**Formation energy, band gap and volume per atom of crystals that contain magnesium**

Calculations with PBE in Quantum ESPRESSO give the formation energy, band gap and volume per atom of the 6 crystals that contain magnesium shown in the table.

\begin{tabular}{lrrr}
\hline
crystal & formation energy (eV/atom) & band gap (eV) & volume per atom (Å³) \\
\hline
MgSiSb2 (Pna2\_1) & -0.043 & 0.743 & 31.0 \\
MgZn3Te4 (P3m1) & -0.546 & 1.200 & 30.7 \\
MgAu3 (P6\_3/mmc) & -0.404 & 0.000 & 17.7 \\
Ba3Mg2CdB3O9F3 (R3) & -2.791 & 3.542 & 14.5 \\
CaMgF4 (Pmmn) & -3.662 & 6.484 & 12.2 \\
CaMgFeH6 (F-43m) & -0.410 & 1.613 & 8.4 \\
\hline
\end{tabular}

Among these crystals the formation energy is highest for MgSiSb2 (−0.043 eV/atom) and lowest for CaMgF4 (−3.662 eV/atom). The formation energy broadly runs against the band gap: crystals whose band gap is larger mostly have a lower formation energy. Although the band gap of MgSiSb2 is larger than that of MgAu3 (0.743 eV against 0.000 eV), its formation energy is higher (−0.043 eV/atom against −0.404 eV/atom). With PBE, volumes usually come out slightly too large and densities correspondingly slightly too low.